Using PBE in VASP, I worked out the refractive index and band gap for 15 crystals of three elements, and these calculated values make up the table below. Prior to the calculations reported here, each structure was relaxed with PBEsol.

| crystal | structure | long-wavelength refractive index | band gap (eV) |
|---|---|---|---|
| Si2CN4 | P2_1/m | 2.18 | 2.063 |
| B3P2N | Cmc2_1 | 2.92 | 1.690 |
| AlBN2 | P-4m2 | 2.19 | 3.059 |
| K2PdC2 | P-3m1 | 2.35 | 1.395 |
| Na4BrCl3 | Pm-3m | 1.61 | 4.871 |
| YInO3 | R3c | 2.10 | 2.751 |
| Ge2SiN4 | R3m | 2.48 | 2.039 |
| TaCu3Te4 | P-43m | 3.17 | 1.056 |
| SiSnC2 | P3m1 | 2.85 | 1.650 |
| Rb2SnCl6 | Fm-3m | 1.70 | 2.506 |
| Cs2BrCl | P4/mmm | 1.74 | 4.878 |
| Cs2PdC2 | P-3m1 | 2.31 | 1.649 |
| PbClF | P4/nmm | 2.14 | 3.487 |
| NaLiCl2 | P4/mmm | 1.65 | 5.650 |
| MgGeO3 | C2/m | 1.84 | 2.758 |

Crystals whose refractive index is higher mostly turn out to have a smaller band gap. PbClF and Rb2SnCl6 are a case where the tendency fails, since PbClF has the higher refractive index (2.14 compared with 1.70) but a band gap that is larger (3.487 eV compared with 2.506 eV). Taking the 5 crystals that contain chlorine on their own gives a mean refractive index of 1.77, while the rest of the table averages 2.44. Looking at the refractive index, the two ends of the range are TaCu3Te4 at 3.17 and Na4BrCl3 at 1.61.